# A table of density of states near the Fermi level and defect formation energy for point defects in crystals that contain ruthenium

We calculated the density of states near the Fermi level and defect formation energy for 15 point defects in crystals that contain ruthenium, using PBEsol in Quantum ESPRESSO 7.5, and collected the results in the table that follows.

```
crystal,crystal structure,defect,DOS within 0.4 eV of the Fermi level (states/eV per atom),defect formation energy (eV)
Ni2RuSi6,Immm,"Ru interstitial, cell of 37 atoms",0.23,-0.566
AlRu,CsCl type,"Ru vacancy, cell of 31 atoms",0.72,0.485
ZnRu2Ge,P4/mmm,"Zn-on-Ge antisite, cell of 32 atoms",0.94,0.889
Al4CuRu,I422,"Cu-on-Ru antisite, cell of 24 atoms",0.46,1.197
NiRu,R-3m,"Ru vacancy, cell of 31 atoms",1.46,1.698
Ni3RuSi8,Pm-3m,"Si vacancy, cell of 23 atoms",0.34,2.018
Ir6Ru,C2/m,"Ir vacancy (next to 9 Ir and 3 Ru), cell of 27 atoms",0.96,2.330
LaRu2Si2,I4/mmm,"Ru vacancy, cell of 24 atoms",0.56,2.632
BaSrRu2O6,Amm2,"Ru interstitial, cell of 31 atoms",0.44,2.855
MnRu3,P6_3/mmc,"Mn vacancy, cell of 23 atoms",1.00,2.868
RuB2,Pmmn,"Ru vacancy, cell of 23 atoms",0.26,3.368
Al3Ru2,I4/mmm,"Al vacancy (next to 6 Al and 8 Ru), cell of 44 atoms",0.41,3.376
TiRu3O8,R-3,"O vacancy (next to 2 Ru and 1 Ti), cell of 23 atoms",0.68,3.483
Al4CoNiRu2,R-3m,"Al vacancy (8-fold site), cell of 31 atoms",0.41,3.672
RuReB4,P-6m2,"Ru vacancy, cell of 23 atoms",0.27,4.252
```

If you try to line up the defect formation energies against the densities of states near the Fermi level, no clear pattern comes out for these crystals. If you run down the column, the Ru vacancy in NiRu has the highest density of states near the Fermi level at 1.46 states/eV per atom, and the Ru interstitial in Ni2RuSi6 has the lowest at 0.23 states/eV per atom. The energies are for atoms exchanged with the pure elements, and the defects are neutral.